## Calculated minimum direct gap and mean nearest-neighbour distance for crystals that contain sulfur

The minimum direct gap and mean nearest-neighbour distance given here for 15 crystals that contain sulfur were obtained by calculation, using r2SCAN as implemented in the unnamed plane-wave code.

| crystal | minimum direct gap (eV) | mean nearest-neighbour distance (Å) |
|---|---|---|
| Pb4Se3S (Pmmm) | 0.6 | 3.045 |
| KBiS2 (R-3m) | 2.1 | 2.939 |
| AgSbSeS (R3m) | 1.0 | 2.789 |
| CsInS2 (I4/mcm) | 2.7 | 2.752 |
| Zn2Pb2TeSe2S (P3m1) | 1.5 | 2.600 |
| Mg5CdS6 (C2/m) | 2.7 | 2.593 |
| Mg5TeSe3S (Imm2) | 2.6 | 2.571 |
| Mg2Cd2TeS3 (P3m1) | 0.8 | 2.538 |
| LiYS2 (I-42d) | 3.5 | 2.528 |
| Mg2SeS (I-42d) | 3.6 | 2.487 |
| MgZnSeS (P3m1) | 2.3 | 2.431 |
| Zn4TeSe2S (I-42m) | 1.9 | 2.413 |
| AlAgS2 (P3m1) | 2.4 | 2.412 |
| Ag3AsS4 (Pmn2_1) | 0.8 | 2.320 |
| GaPSe2S2 (C2) | 2.4 | 2.152 |

Comparing the mean nearest-neighbour distance with the minimum direct gap across the table, no clear pattern appears. With a mean nearest-neighbour distance of 2.538 Å for Mg2Cd2TeS3 and 2.528 Å for LiYS2, the two are close in this respect. Their minimum direct gap, however, differs clearly, at 0.8 eV against 3.5 eV. Pb4Se3S has the largest mean nearest-neighbour distance in this set, 3.045 Å, while GaPSe2S2 has the smallest, 2.152 Å.